Let us work through a set of 9 films that contain cadmium. Their minimum direct gap, electron affinity and ionisation energy were calculated with SIESTA 5.4.2 at the PBEsol+D3 level and are listed below. All crystal structures were first relaxed with PBE, and the calculations were then done on those structures.

| crystal | crystal structure | film | minimum direct gap (eV) | electron affinity (eV) | ionisation energy (eV) |
|---|---|---|---|---|---|
| SrCdGeTe4(100) | P-42m | 4.2 Å | 1.5 | 3.88 | 5.22 |
| Zn3CdO4(11-20) | P3m1 | 6.7 Å | 1.2 | 4.52 | 5.76 |
| Cd3Hg2SeS4(11-20) | R3m | 6.4 Å | 1.5 | 4.08 | 5.59 |
| MgCd4Se5(11-20) | R3m | 4.4 Å | 2.3 | 3.59 | 5.89 |
| Cd2SiO4(010) | Pbam | 4.9 Å | 0.4 | 4.40 | 4.76 |
| MgCd2SeS2(11-20) | P3m1 | 8.4 Å | 2.1 | 3.97 | 6.05 |
| Zn2CdO3(11-20) | P3m1 | 6.7 Å | 1.2 | 4.69 | 5.84 |
| ZnCdO2(11-20) | R3m | 3.4 Å | 1.9 | 3.65 | 5.36 |
| Mg2ZnCdO4(11-20) | P3m1 | 5.1 Å | 1.6 | 3.66 | 5.23 |

The largest minimum direct gap in the table belongs to MgCd4Se5(11-20) (2.3 eV). The smallest belongs to Cd2SiO4(010) (0.4 eV). Now compare electron affinity with minimum direct gap. On the whole, the crystals with a larger electron affinity are the ones whose minimum direct gap is smaller. A departure from this is found for MgCd2SeS2(11-20) and Mg2ZnCdO4(11-20). Although the electron affinity of MgCd2SeS2(11-20) is larger (3.97 eV versus 3.66 eV), its minimum direct gap is larger (2.1 eV versus 1.6 eV).